## Calculated elastic constant C12 and Poisson's ratio of crystals that contain antimony

Here we look at 18 crystals that contain antimony. For each of them the table gives the elastic constant C12 and Poisson's ratio, calculated with PBE in VASP 6.6.1.

<table>
<tr><th>crystal</th><th>structure</th><th>C12 (GPa)</th><th>Poisson's ratio</th></tr>
<tr><td>LaSb2As3</td><td>P-6m2</td><td>41.0</td><td>0.287</td></tr>
<tr><td>Al3SbPN</td><td>P3m1</td><td>46.5</td><td>0.349</td></tr>
<tr><td>Ba2GaSbO6</td><td>P4/mmm</td><td>85.1</td><td>0.225</td></tr>
<tr><td>Ca6SbPCl6</td><td>P4/mmm</td><td>12.3</td><td>0.230</td></tr>
<tr><td>PtSb2</td><td>Pa-3</td><td>54.4</td><td>0.278</td></tr>
<tr><td>Bi3Sb5</td><td>R3m</td><td>23.5</td><td>0.247</td></tr>
<tr><td>Nb3Sb</td><td>Pm-3n</td><td>102.6</td><td>0.293</td></tr>
<tr><td>BaZnSbF</td><td>P4/nmm</td><td>27.6</td><td>0.358</td></tr>
<tr><td>KSbO3</td><td>R-3</td><td>74.9</td><td>0.288</td></tr>
<tr><td>GaIn2Sb2As</td><td>P3m1</td><td>27.5</td><td>0.269</td></tr>
<tr><td>In4Sb3As</td><td>P-43m</td><td>30.2</td><td>0.286</td></tr>
<tr><td>Ba2YbSbO6</td><td>Fm-3m</td><td>70.8</td><td>0.237</td></tr>
<tr><td>Ga2InSbP2</td><td>P3m1</td><td>34.6</td><td>0.255</td></tr>
<tr><td>Ga4SbAs2P</td><td>P-42m</td><td>40.1</td><td>0.233</td></tr>
<tr><td>Ba2GdSbO6</td><td>Fm-3m</td><td>65.9</td><td>0.259</td></tr>
<tr><td>La4BiSb</td><td>I4mm</td><td>31.6</td><td>0.263</td></tr>
<tr><td>InAlSb2</td><td>P3m1</td><td>28.9</td><td>0.268</td></tr>
<tr><td>Al2GaSbAs2</td><td>P3m1</td><td>34.8</td><td>0.252</td></tr>
</table>

Among the crystals in the table, BaZnSbF has the highest Poisson's ratio (0.358), and Ba2GaSbO6 has the lowest Poisson's ratio (0.225). For these crystals the elastic constant C12 does not follow the Poisson's ratio in any clear way. KSbO3 and In4Sb3As have nearly the same Poisson's ratio (0.288 and 0.286), but clearly different elastic constants C12: 74.9 GPa and 30.2 GPa. On average, the Poisson's ratio is 0.247 for the 5 crystals that contain gallium and 0.280 for the rest.